Worked example: volume per atom, density of states near the Fermi level, Fermi velocity and density of crystals that contain sulfur

We look at 8 crystals that contain sulfur. The table gives their volume per atom, density of states near the Fermi level, Fermi velocity and density. The values were calculated in the unnamed code with r2SCAN+SOC.

```
crystal           volume per atom (Å³)  DOS within 0.2 eV of the Fermi level (states/eV per atom)  mean Fermi velocity (×10⁵ m/s)  density (g/cm³)
InBiS2 (P-6m2)                  28.761                                                       0.19                            4.00            5.599
HgPbTeS (P4/mmm)                27.812                                                       0.36                            6.41            8.470
HgGeTeS (P4/mmm)                24.397                                                       0.24                            7.33            7.366
SnSF2 (P4/mmm)                  20.584                                                       0.73                            1.58            3.807
Zr2S (CdI2 type)                20.326                                                       0.35                            3.88            5.841
ScS (rock salt)                 17.672                                                       0.51                            7.47            3.619
NbS (NiAs type)                 15.609                                                       0.66                            5.34            6.647
Fe2SeS (P-6m2)                  13.251                                                       0.88                            2.63            6.978
```

The volume per atom and the density of states near the Fermi level mostly move in opposite ways. A crystal with a larger volume per atom usually has a lower density of states near the Fermi level. Not every pair follows the trend. Take SnSF2 and ScS, with a volume per atom of 20.584 Å³ and 17.672 Å³. The density of states near the Fermi level values are 0.73 states/eV per atom and 0.51 states/eV per atom. So the density of states near the Fermi level of SnSF2 is higher, against the trend. Fe2SeS has the highest density of states near the Fermi level in the table, 0.88 states/eV per atom. The lowest density of states near the Fermi level belongs to InBiS2, with 0.19 states/eV per atom.